# Worked example: lattice parameter a and density of crystals of the WC type

Using VASP 6.6.1 at the TPSS level, we computed the lattice parameter a and density of 11 crystals of the WC type. The table collects these results. The mean atomic mass in the table is not a result of the calculations. It follows from the formula alone.

```
crystal	a (Å)	mean atomic mass (u)	density (g/cm³)
PbAs	3.316	141.06	9.25
WN	2.861	98.92	15.83
CrN	2.672	33.00	6.83
TaN	2.945	97.48	14.86
InP	3.814	72.90	5.57
PbBi	3.457	208.09	11.16
PbSb	3.388	164.48	9.41
VN	2.732	32.47	6.30
MoN	2.867	54.98	8.95
NbN	2.956	53.46	8.13
AlAg	2.921	67.43	6.81
```

The lattice parameter a is largest for InP, at 3.814 Å, and smallest for CrN, at 2.672 Å. Crystals with a higher mean atomic mass mostly have a larger lattice parameter a as well, although this is a tendency rather than a strict rule.

A counterexample is found in WN and NbN: 98.92 u against 53.46 u in mean atomic mass, so WN has the higher mean atomic mass, but 2.861 Å against 2.956 Å in lattice parameter a, so its lattice parameter a is smaller. The series VN 2.732 Å, NbN 2.956 Å, TaN 2.945 Å changes only one element, down the same group, yet the lattice parameter a shows no steady trend.